**Crystals that contain caesium: mean nearest-neighbour distance, band gap and density**

The mean nearest-neighbour distance, band gap and density listed here for 15 crystals that contain caesium are calculated values. We obtained them with PBE+D3(BJ) in CP2K 2026.2. The mean atomic mass in the table is not a result of the calculations. It follows directly from the formula.

```
crystal             structure  mean nearest-neighbour distance (Å)  band gap (eV)  mean atomic mass (u)  density (g/cm³)
Cs3CuO               P6_3/mmc                               3.0563           1.27                    96            4.084
Cs2Pb2BrCl5            I4/mmm                               3.0811           1.88                    94            4.177
CsF                 rock salt                               3.0239           5.40                    76            4.561
CsBiO2                   R-3m                               2.6263           0.64                    93            7.565
Cs2SnI6                 Fm-3m                               3.1860           0.00                   127            4.752
CsSbH2O4                 P2_1                               1.5198           2.67                    40            3.699
CsClO3                    R3m                               1.8833           4.98                    43            3.490
CsNa3                  P4/mmm                               3.6954           0.00                    50            1.661
Cs2ZnSeSO6                R3m                               1.9730           3.36                    49            4.596
CsRbSr2Cl6               Amm2                               2.9796           5.30                    61            3.048
CsSrCl3                  Cmcm                               3.0076           5.34                    65            3.174
Cs2CdHgBr6              Fm-3m                               3.0111           0.00                   106            5.038
Cs2CdPbBr6              Fm-3m                               3.0471           1.72                   106            4.671
CsKNa2                 P4/mmm                               4.1453           0.00                    54            1.567
CsHgBr3      cubic perovskite                               3.0405           0.00                   115            5.374
```

Across the table, a higher density tends to go with a higher mean atomic mass. CsSbH2O4 and CsKNa2 are an example where the tendency fails: the density of CsSbH2O4 is higher (3.699 g/cm³ against 1.567 g/cm³), and still its mean atomic mass, 40 u, is lower than the 54 u found for CsKNa2. The lower density of CsKNa2 comes from the space its atoms occupy. Its volume per atom is 57.75 Å³, while for CsSbH2O4 it is 18.00 Å³, and this outweighs the heavier atoms of CsKNa2. The same happens for Cs2ZnSeSO6 and CsSrCl3. Although Cs2ZnSeSO6 has a higher density (4.596 g/cm³, against 3.174 g/cm³ for CsSrCl3), its mean atomic mass is lower, at 49 u compared with 65 u. With a volume per atom of 34.20 Å³ against 17.68 Å³, CsSrCl3 is less dense than Cs2ZnSeSO6 even though its atoms are heavier on average. The highest density here is that of CsBiO2, 7.565 g/cm³, and the lowest is that of CsKNa2, 1.567 g/cm³.